Crystals that contain lithium compared by longitudinal speed of sound, bulk modulus and shear modulus

For 17 crystals that contain lithium, the longitudinal speed of sound, bulk modulus and shear modulus listed here come from calculations with SevenNet-l3i5, carried out in SevenNet. Whether all of these crystals can be produced is a question such calculations leave open. Some of them are, for now, purely hypothetical.

| crystal | longitudinal speed of sound (km/s) | bulk modulus (GPa) | shear modulus (GPa) |
|---|---|---|---|
| LiMg2Au (P-3m1) | 3.16 | 44.30 | 9 |
| LiInSeS (I2_12_12_1) | 3.71 | 32.07 | 15 |
| Li5Br4Cl (I4/mmm) | 3.93 | 28.01 | 16 |
| Li3Mg2In2Ni (P-4m2) | 3.88 | 41.39 | 17 |
| LiAlTe2 (R-3m) | 3.53 | 36.38 | 18 |
| Na7LiO8 (C2/m) | 5.40 | 45.54 | 20 |
| NaLiBi2O6 (R3) | 3.54 | 52.77 | 21 |
| Li2TiAl (Heusler) | 5.10 | 35.69 | 21 |
| NaLiTaNbO6 (C2) | 4.36 | 65.22 | 21 |
| NaLi3B4O8 (P1) | 6.37 | 51.17 | 24 |
| Li2TaNbSe6 (R-3) | 3.74 | 47.79 | 25 |
| KLi2AsO4 (I-42m) | 5.39 | 50.02 | 29 |
| LiHfTiBiO6 (R3) | 4.78 | 103.17 | 45 |
| LiTi2O3 (P-3m1) | 6.71 | 134.14 | 48 |
| Li2NbBiO6 (P4/m) | 6.07 | 115.35 | 63 |
| Li2AlGaO4 (C2/m) | 7.59 | 135.36 | 77 |
| NaLiB2C2 (P-6m2) | 10.68 | 140.31 | 102 |

Of all the crystals listed, NaLiB2C2 has the highest shear modulus, namely 102 GPa, and LiMg2Au the lowest, namely 9 GPa. Broadly speaking, a higher bulk modulus goes hand in hand with a higher shear modulus in this table. The trend does not always hold. LiMg2Au has a higher bulk modulus than Li2TiAl (44.30 GPa against 35.69 GPa), yet its shear modulus is lower: 9 GPa compared with 21 GPa.